## Calculated volume per atom and density of states near the Fermi level of crystals of three elements

The table lists the volume per atom and density of states near the Fermi level of 8 crystals of three elements. All values were calculated with PBEsol in SIESTA 5.4.2.

| crystal | volume per atom (Å³) | DOS within 0.2 eV of the Fermi level (states/eV per atom) |
|---|---|---|
| TaVN2 (P-6m2) | 9.625 | 0.090 |
| LiOsO3 (R-3c) | 9.754 | 0.512 |
| MnZnO2 (I4_1/amd) | 10.181 | 0.091 |
| ZrNbO4 (P-4m2) | 10.720 | 0.644 |
| Fe2Co3Pd3 (P4mm) | 12.330 | 0.758 |
| KCu4S3 (P4/mmm) | 16.736 | 0.423 |
| VCd2Ge (P4/mmm) | 17.825 | 0.910 |
| SrLaBi (Imm2) | 35.134 | 1.065 |

In general, a larger volume per atom goes with a higher density of states near the Fermi level, with some exceptions. Compare KCu4S3 and ZrNbO4. The volume per atom is 16.736 Å³ for KCu4S3 and 10.720 Å³ for ZrNbO4. The density of states near the Fermi level of KCu4S3, 0.423 states/eV per atom, is nevertheless lower than that of ZrNbO4, 0.644 states/eV per atom. The mean volume per atom is 10.218 Å³ over the 3 crystals that contain oxygen and 18.330 Å³ over the remaining ones. Of all entries, SrLaBi has the largest volume per atom (35.134 Å³). TaVN2 has the smallest (9.625 Å³).